Distance to the site's neighbours and substitution energy of arsenic-doped crystals

Here we look at 14 arsenic-doped crystals. The table shows their distance to the site's neighbours and substitution energy. We calculated these values with MACE-MPA-0, using MACE 0.3.16.

| crystal | crystal structure | defect | mean distance to neighbours (Å) | substitution energy (eV) |
|---|---|---|---|---|
| Ta6SiGe | Pm-3 | As-doped, cell of 32 atoms | 2.89 | 0.5 |
| TiSb2 | I4/mcm | As-doped, cell of 24 atoms | 2.85 | 0.0 |
| Hf3Te2Se2S2 | – | As-doped, sheet, cell of 27 atoms | 2.61 | 1.0 |
| CdHgS2 | R3m | As-doped, cell of 28 atoms | 2.61 | 1.3 |
| PdPtSi2 | P4mm | As-doped, cell of 32 atoms | 2.59 | 0.9 |
| MgTe | Cmc2_1 | As-doped, +1.5% biaxial strain in the (10-10) plane, cell of 32 atoms | 2.56 | 0.9 |
| Ga2Se2S | Imm2 | As-doped, cell of 45 atoms | 2.45 | 1.4 |
| KTaO3 | cubic perovskite | As-doped, cell of 40 atoms | 2.42 | 7.7 |
| BaSeS | Cc | As-doped, cell of 24 atoms | 2.38 | 0.8 |
| ZnS | R3m | As-doped, −1% biaxial strain in the (111) plane, cell of 32 atoms | 2.37 | 2.1 |
| GaN | wurtzite | As-doped, cell of 36 atoms | 2.28 | 3.6 |
| Al2O3 | R-3c | As-doped, cell of 40 atoms | 2.26 | 12.3 |
| IrO2 | P4_2/mnm | As-doped, cell of 24 atoms | 2.23 | 3.9 |
| KZn2BBr2O3 | R32 | As-doped, cell of 36 atoms | 2.07 | 5.4 |

- The distance to the site's neighbours and the substitution energy tend to move in opposite directions. Where the distance to the site's neighbours is larger, the substitution energy is usually lower. A few crystals may not follow this.
- Take As-doped CdHgS2 and As-doped BaSeS as a counterexample. Their distance to the site's neighbours values are 2.61 Å and 2.38 Å. Their substitution energy values are 1.3 eV and 0.8 eV. So As-doped CdHgS2 has the larger distance to the site's neighbours, but its substitution energy is higher.
- The distance to the site's neighbours is largest for As-doped Ta6SiGe. Its value is 2.89 Å. The distance to the site's neighbours is smallest for As-doped KZn2BBr2O3. Its value is 2.07 Å.
- As-doped Al2O3 and As-doped IrO2 make an instructive pair. The distance to the site's neighbours is 2.26 Å for As-doped Al2O3 and 2.23 Å for As-doped IrO2. The substitution energy, however, is 12.3 eV for As-doped Al2O3 and 3.9 eV for As-doped IrO2.

The defects are neutral. Their energies refer to exchanging atoms with the pure elements.